We calculated the cohesive energies of 6 crystals that contain selenium with PBE in the unnamed plane-wave code and give the results in the table. Mean atomic masses are given for comparison. They follow from the formula and are not an output of the calculations.

| crystal | mean atomic mass (u) | cohesive energy (eV/atom) |
|---|---|---|
| CdSe (Fm-3m) | 96 | 2.17 |
| SeS (Fm-3m) | 56 | 2.46 |
| ZnSe (F-43m) | 72 | 2.58 |
| SnSe (Cmcm) | 99 | 3.32 |
| TaSe2 (P-3m1) | 113 | 5.26 |
| HfSeS (P3m1) | 97 | 5.49 |

The highest cohesive energy in the set belongs to HfSeS at 5.49 eV/atom, the lowest to CdSe at 2.17 eV/atom. As a tendency, the crystals with the higher mean atomic masses are also those with the higher cohesive energies, with some exceptions.

One case against the tendency: CdSe has a mean atomic mass of 96 u and SeS one of 56 u, but the cohesive energy of CdSe (2.17 eV/atom) is lower than that of SeS (2.46 eV/atom). CdSe and HfSeS have nearly the same mean atomic mass, 96 u and 97 u, yet their cohesive energies clearly differ: 2.17 eV/atom and 5.49 eV/atom.